## Calculated effective hole mass and effective electron mass for crystals that contain antimony

For 9 crystals that contain antimony the table gives effective hole mass and effective electron mass, each value calculated at the PBEsol level with VASP 6.6.1.

```
crystal,structure,hole mass (mₑ),electron mass (mₑ)
AuMo2SbO8,P2,1.2,1.43
TaSbO5,Pmmm,1.4,0.41
Hf2TlSbO6,Amm2,0.7,0.36
Y3Au3Sb4,I-43d,1.0,0.25
Mg6SbAs3,Cm,0.1,0.24
Al2Ga2SbAs3,Pmm2,0.3,0.13
Al2InSbP2,P3m1,0.2,0.11
Al3GaSbAs3,R3m,0.2,0.09
InAlSb2,I-42d,0.1,0.04
```

The mean effective hole mass is 1.1 mₑ for the 3 crystals that contain oxygen and 0.3 mₑ for all the rest. There is a tendency here: where the effective hole mass is larger, the effective electron mass is usually larger too. Compare Al2InSbP2 with Mg6SbAs3. The effective hole mass is larger for Al2InSbP2 (0.2 mₑ against 0.1 mₑ), but the effective electron mass of Al2InSbP2 is smaller (0.11 mₑ against 0.24 mₑ).